Here 10 crystals of two elements are set out with their elastic constant C12, Debye temperature and maximum zone-centre phonon frequency without LO shift. None of these figures is measured: each was computed with PBEsol in VASP 6.6.1.

```
crystal     structure  C12 (GPa)  elastic Debye temperature (K)  max. phonon at Γ, no LO shift (cm⁻¹)
AgBr         wurtzite         35                           94.3                                   147
Ag2Sn    antifluorite         74                           71.0                                   155
Pd8Mo          I4/mmm        127                          350.5                                   219
V2Pd           P4/nmm        164                          353.6                                   330
Al3Rh           P-6m2         78                          348.3                                   351
AlMo3           Pm-3n        130                          519.3                                   353
AlCo            P2_13        110                          567.1                                   418
Ti2N           rutile        206                          721.6                                   658
B6Bi             R-3m        116                          667.8                                   971
CO2          P4_12_12         24                         1085.9                                  1242
```

Knowing the elastic constant C12 of a crystal in this table tells us little about its Debye temperature.